This exercise uses calculated data for 9 crystals of space group R3m. The table gives formation energies, obtained with PBEsol in GPAW. The calculations do not produce the mean atomic mass. That value is fixed by the composition of each crystal. These results do not show which crystals can actually be made. Some of the crystals are known only from calculations.

| crystal | formation energy (eV/atom) | mean atomic mass (u) |
|---|---|---|
| Ag3Au3Sn2 | −0.0323 | 144.0 |
| BiSbSe3 | 0.0168 | 113.5 |
| CuAsSe2 | 0.0075 | 74.1 |
| GeSn3Se4 | −0.3799 | 93.1 |
| MgSnAsP | −0.1784 | 62.2 |
| SiGePbC | 0.5893 | 80.0 |
| Ag3Au3Pb2 | 0.0515 | 166.1 |
| LuScNi2Sb2 | −0.9298 | 96.8 |
| GeSiC2 | 0.0787 | 31.2 |

We look for a trend between the mean atomic mass and the formation energy. This table shows none. Look at the column for the formation energy. Its largest entry, 0.5893 eV/atom, is that of SiGePbC. Its smallest entry, −0.9298 eV/atom, is that of LuScNi2Sb2.